## Tabulated band gaps for crystals that contain zirconium

The band gaps of 6 crystals that contain zirconium were calculated with DD-PBE0 by means of the unnamed code. The values are reported in the table below. The geometries had been obtained in advance by relaxation with r2SCAN+D3(BJ). Unlike the other quantities, the mean atomic mass follows from the formula and is not a calculated result.

```
crystal,structure,band gap (eV),mean atomic mass (u)
ZrHf3S8,P-3m1,1.692,73.60
ZrS2,R-3m,1.651,51.78
ZrHfS4,P2/m,1.617,66.33
Zr3HfS8,P-3m1,1.559,59.05
ZrS2,CdI2 type,1.543,51.78
ZrSe2,R-3m,0.850,83.06
```

When the entries are compared, no systematic connection is found between the band gap and the mean atomic mass. Of all entries, the band gap of ZrHf3S8 is the largest, with 1.692 eV. The band gap of ZrSe2 is the smallest, with 0.850 eV. The 3 crystals that contain hafnium have a mean band gap of 1.623 eV, while the mean for the remaining crystals is 1.348 eV.